**Formation energy, density of states near the Fermi level and lattice parameter a for crystals of the NiAs type**

The data set covers 11 crystals of the NiAs type. Their formation energy, density of states near the Fermi level and lattice parameter a are computed values, from LDA calculations run in VASP. The mean atomic mass is not a calculated result. It follows directly from the chemical formula.

| crystal | formation energy (eV/atom) | mean atomic mass (u) | DOS within 0.2 eV of the Fermi level (states/eV per atom) | a (Å) |
|---|---|---|---|---|
| PbC | 1.950 | 109.61 | 0.469 | 3.4686 |
| GeSn | 0.160 | 95.67 | 0.509 | 3.8962 |
| SbI | -0.066 | 124.33 | 0.535 | 3.6473 |
| AuSn | -0.210 | 157.84 | 0.315 | 4.3008 |
| MoAs | -0.267 | 85.44 | 0.500 | 3.2881 |
| AlAs | -0.285 | 50.95 | 0.199 | 3.7193 |
| NiGe | -0.359 | 65.66 | 0.463 | 3.5618 |
| FeSi | -0.530 | 41.97 | 0.890 | 2.6845 |
| CoP | -0.680 | 44.95 | 0.514 | 3.3107 |
| ZrSe | -1.456 | 85.10 | 0.372 | 3.4595 |
| LaI | -1.467 | 132.91 | 0.552 | 3.8851 |

AuSn has the largest lattice parameter a of all entries, at 4.3008 Å. At the other end is FeSi, with 2.6845 Å. In most cases, the entries with a larger lattice parameter a are also those with a higher mean atomic mass. One counter-example is AlAs, whose lattice parameter a of 3.7193 Å is larger than the 3.4686 Å of PbC. Even so, its mean atomic mass is lower, at 50.95 u compared with 109.61 u.